# Ionisation energy and electron affinity for a set of films with (11-20) faces

We calculated the ionisation energy and electron affinity of 13 films with (11-20) faces with LDA in VASP and give the results in the table. Before these calculations, the structures had been relaxed with PBEsol.

```
crystal	crystal structure	film	ionisation energy (eV)	electron affinity (eV)
AsP(11-20)	R3m	12.7 Å	5.000	4.91
ScGaN2(11-20)	P3m1	6.7 Å	4.774	2.79
ZnGeN2(11-20)	R3m	9.5 Å	5.660	5.30
CaPbS2(11-20)	R-3m	4.1 Å	5.220	2.70
Y2SO2(11-20)	P-3m1	3.8 Å	5.236	2.67
CuH(11-20)	wurtzite	4.2 Å	4.918	4.11
GeSn4Te5(11-20)	R-3m	8.8 Å	4.637	4.30
In2TeC(11-20)	R3m	5.9 Å	4.858	4.59
NaScO2(11-20)	R-3m	9.4 Å	4.889	1.76
GaIn2As3(11-20)	P3m1	8.4 Å	5.127	4.26
ScAlN2(11-20)	P3m1	5.0 Å	4.609	2.88
InBP2(11-20)	R3m	5.4 Å	4.507	4.33
AlBN2(11-20)	P3m1	5.7 Å	5.378	3.07
```

There is no clear connection here between the ionisation energy and the electron affinity. Averaged over the 3 crystals that contain scandium, the ionisation energy is 4.757 eV. Over the rest it is 5.054 eV.